## Table of maximum zone-centre phonon frequency without LO shift, electron mean free path at 300 K and transverse speed of sound for crystals of four elements

The following table gives maximum zone-centre phonon frequency without LO shift, electron mean free path at 300 K and transverse speed of sound for 11 crystals of four elements. The values were obtained with PBEsol, as implemented in the unnamed code.

| crystal | structure | max. phonon at Γ, no LO shift (cm⁻¹) | electron mean free path at 300 K (nm) | transverse speed of sound (km/s) |
|---|---|---|---|---|
| ZrHf2NbN4 | I-4m2 | 551.5 | 3 | 3.853 |
| ZrHfTiN3 | Imm2 | 579.6 | 4 | 4.292 |
| Ta2VCN2 | P3m1 | 692.6 | 6 | 4.178 |
| Ta2NbCN2 | Pm | 740.0 | 9 | 3.792 |
| Nb2WCN2 | P-6m2 | 691.6 | 8 | 4.401 |
| TaW2MoC4 | Pmm2 | 747.5 | 9 | 4.168 |
| TiRuWC | P6_3mc | 691.4 | 3 | 2.823 |
| VWPC | R3m | 704.1 | 4 | 3.387 |
| NbVCO | P3m1 | 705.0 | 5 | 4.263 |
| HfTiCN | P4mm | 691.5 | 7 | 4.535 |
| HfNb2WN4 | P-6m2 | 653.3 | 4 | 3.913 |

For TiRuWC and HfTiCN, the maximum zone-centre phonon frequency without LO shift is 691.4 cm⁻¹ and 691.5 cm⁻¹, nearly the same, whereas the electron mean free path at 300 K is 3 nm and 7 nm. Crystals with a higher maximum zone-centre phonon frequency without LO shift mostly have a longer electron mean free path at 300 K as well. The tendency fails for VWPC and HfTiCN. Although VWPC has the higher maximum zone-centre phonon frequency without LO shift, 704.1 cm⁻¹ against 691.5 cm⁻¹, its electron mean free path at 300 K of 4 nm is shorter than the 7 nm of HfTiCN. The comparison of NbVCO with Nb2WCN2 likewise departs from the trend: with a higher maximum zone-centre phonon frequency without LO shift of 705.0 cm⁻¹ against 691.6 cm⁻¹, NbVCO still has a shorter electron mean free path at 300 K, 5 nm compared with 8 nm. Averaged over the 3 crystals that contain tantalum, the electron mean free path at 300 K is 8 nm, compared with 5 nm for the rest.